Computed net spin moment per atom, density of states near the Fermi level and degree of spin polarisation near the Fermi level for a set of crystals that contain silver

Listed in the table are the net spin moment per atom, density of states near the Fermi level and degree of spin polarisation near the Fermi level of 7 crystals that contain silver, computed with PBE using the VASP 6.6.1 code. Before these calculations, the structures had been relaxed with another method, PBEsol.

```json
[
  {"crystal": "CeMg4Ag2Pt", "structure": "R-3m", "net moment per atom (μB)": 0.132, "DOS within 0.2 eV of the Fermi level (states/eV per atom)": 1.6, "degree of spin polarisation (%)": 63.8},
  {"crystal": "NiAgRh2", "structure": "I4/mmm", "net moment per atom (μB)": 0.389, "DOS within 0.2 eV of the Fermi level (states/eV per atom)": 1.4, "degree of spin polarisation (%)": 2.6},
  {"crystal": "Co3Ag3Sb2", "structure": "P4mm", "net moment per atom (μB)": 0.466, "DOS within 0.2 eV of the Fermi level (states/eV per atom)": 1.0, "degree of spin polarisation (%)": 52.1},
  {"crystal": "AlCoAg", "structure": "P3m1", "net moment per atom (μB)": 0.328, "DOS within 0.2 eV of the Fermi level (states/eV per atom)": 0.7, "degree of spin polarisation (%)": 43.6},
  {"crystal": "TiAg2Au", "structure": "P4/mmm", "net moment per atom (μB)": 0.263, "DOS within 0.2 eV of the Fermi level (states/eV per atom)": 0.7, "degree of spin polarisation (%)": 24.1},
  {"crystal": "CoAgBr2", "structure": "R3m", "net moment per atom (μB)": 0.506, "DOS within 0.2 eV of the Fermi level (states/eV per atom)": 0.6, "degree of spin polarisation (%)": 96.8},
  {"crystal": "Ag6Mo", "structure": "Fm-3m", "net moment per atom (μB)": 0.585, "DOS within 0.2 eV of the Fermi level (states/eV per atom)": 0.5, "degree of spin polarisation (%)": 4.0}
]
```

A higher density of states near the Fermi level and a smaller net spin moment per atom tend to go together in these crystals, even if not every crystal fits the pattern. NiAgRh2 and TiAg2Au are an example that does not fit. Although the density of states near the Fermi level of NiAgRh2 is higher (1.4 states/eV per atom, versus 0.7 states/eV per atom for TiAg2Au), its net spin moment per atom is larger (0.389 μB, versus 0.263 μB). Ag6Mo stands out with the largest net spin moment per atom in the table (0.585 μB), while the smallest net spin moment per atom belongs to CeMg4Ag2Pt (0.132 μB).